**Crystals that contain palladium: elastic constant C12, Fermi velocity and Young's modulus**

Here you will find 11 crystals that contain palladium, each with its elastic constant C12, Fermi velocity and Young's modulus as calculated in VASP at the PBE level.

```
crystal    structure  C12 (GPa)  mean Fermi velocity (×10⁵ m/s)  Young's modulus (GPa)
LiMgCdPd       F-43m         61                             9.3                   62.7
LiGa2Pd      Heusler         78                            10.0                   73.5
CdPd         WC type         79                             7.9                   81.8
Al2AgPd      Heusler        118                            12.5                   97.1
ScInPd2      Heusler        106                             6.4                  104.0
Pd2Si         I4/mmm        143                             7.1                  112.4
AuPd3     Cu3Au type        144                             2.8                  127.5
Pd3Ge     Cu3Au type        135                             2.5                  143.3
FePd          P4/mmm         67                             4.6                  198.1
Ni2Pd      CdI2 type        133                             2.5                  199.7
CoNiPd          P3m1        132                             2.9                  212.5
```

The Fermi velocity mostly falls as the Young's modulus rises. CoNiPd does not fit this tendency. Its Young's modulus is higher than that of Pd3Ge (212.5 GPa against 143.3 GPa), yet its Fermi velocity is higher (2.9 ×10⁵ m/s against 2.5 ×10⁵ m/s). The same break in the trend shows up for Al2AgPd and LiMgCdPd. Although Al2AgPd has the higher Young's modulus of the two (97.1 GPa versus 62.7 GPa), its Fermi velocity (12.5 ×10⁵ m/s) is higher than that of LiMgCdPd (9.3 ×10⁵ m/s). The highest Young's modulus belongs to CoNiPd, and the lowest to LiMgCdPd.